The following 8 crystals that contain vanadium are shown with net spin moment per atom and density of states near the Fermi level. The calculations used rev-vdW-DF2 and were run in VASP.

| crystal | structure | net moment per atom (μB) | DOS within 0.2 eV of the Fermi level (states/eV per atom) |
|---|---|---|---|
| VMoTe3Se | P3m1 | 0.1 | 0.3 |
| VWTe2Se2 | P3m1 | 0.1 | 0.2 |
| VSn2SeS5 | P3m1 | 0.1 | 0.2 |
| VCrTe2Se2 | P-6m2 | 0.2 | 0.5 |
| VMoSe4 | P-6m2 | 0.1 | 0.3 |
| VMoS4 | P-6m2 | 0.1 | 0.3 |
| VTe2 | P6_3/mmc | 0.3 | 0.4 |
| VCl3 | R-3 | 0.5 | 1.0 |

Of these crystals, 5 contain selenium. Their mean density of states near the Fermi level is 0.3 states/eV per atom, against 0.6 states/eV per atom for the others. Most pairs of crystals follow one pattern. The one with the larger net spin moment per atom also has the higher density of states near the Fermi level. An exception is VTe2. It has a larger net spin moment per atom than VCrTe2Se2 (0.3 μB and 0.2 μB), yet a lower density of states near the Fermi level (0.4 states/eV per atom and 0.5 states/eV per atom).